For this exercise we take 14 crystals of two elements and tabulate their density and basal-plane phonon-limited resistivity at 300 K. Every value was calculated with PBEsol, using the unnamed code.

| crystal | structure | density (g/cm³) | basal-plane phonon-limited resistivity at 300 K (μΩ cm) |
|---|---|---|---|
| AgPt | P4/nmm | 16.02 | 9.26 |
| Ag5Pt3 | R-3m | 14.74 | 5.37 |
| OsO2 | rutile | 11.69 | 28.94 |
| CdAg2 | R-3m | 10.30 | 4.03 |
| Ag2Sn | R-3m | 9.51 | 7.96 |
| SrPd5 | P6/mmm | 9.49 | 20.55 |
| TaSi2 | P6_422 | 9.18 | 40.33 |
| Ag2F | CdI2 type | 9.04 | 10.24 |
| In2Ni | I4/mcm | 8.83 | 8.84 |
| RuO2 | rutile | 7.17 | 39.18 |
| Zr2C | R-3m | 6.41 | 18.14 |
| ZrTi | P-3m1 | 5.90 | 79.22 |
| Al5W | R-3c | 5.82 | 18.01 |
| Al3Ni2 | P-3m1 | 4.88 | 4.66 |

The highest basal-plane phonon-limited resistivity at 300 K in the table belongs to ZrTi, at 79.22 μΩ cm, and the lowest to CdAg2, at 4.03 μΩ cm. The density does not follow the basal-plane phonon-limited resistivity at 300 K in any obvious way here. If we group together the 5 crystals that contain silver, their basal-plane phonon-limited resistivities at 300 K average 7.37 μΩ cm. The other crystals average 28.65 μΩ cm.